For 11 crystals that contain gallium, SevenNet-l3i5 calculations in SevenNet 0.13.0 yield the estimated Vickers hardness and formation energy shown in the table.

| crystal | structure | estimated Vickers hardness (GPa) | formation energy (eV/atom) |
|---|---|---|---|
| Al2Ga3InN6 | Pm | 12.79 | -0.67 |
| Al2Ga2PN3 | Pm | 8.78 | -0.63 |
| GaB3Sb2P2 | R3m | 8.05 | 0.08 |
| GaAlP2 | P-4m2 | 6.14 | -0.54 |
| AlGaInP3 | Imm2 | 5.66 | -0.42 |
| AlGa4SbP4 | Cm | 5.44 | -0.37 |
| GaAs | zinc blende | 4.42 | -0.35 |
| Al3Ga3SbAs5 | P3m1 | 4.20 | -0.36 |
| Ga2SbAs | P-4m2 | 3.53 | -0.22 |
| GaIn3As2N2 | Pm | 2.79 | 0.07 |
| Ga2InSb3 | Cmc2_1 | 2.41 | -0.13 |

The formation energy ranges from -0.67 eV/atom for Al2Ga3InN6 up to 0.08 eV/atom for GaB3Sb2P2. Crystals with a higher estimated Vickers hardness mostly have a lower formation energy. One exception is GaB3Sb2P2 compared with Al3Ga3SbAs5. Its estimated Vickers hardness is higher (8.05 GPa against 4.20 GPa), while its formation energy is higher (0.08 eV/atom against -0.36 eV/atom). Splitting the table, the 6 crystals that contain aluminium give a mean formation energy of -0.50 eV/atom, the remaining ones -0.11 eV/atom.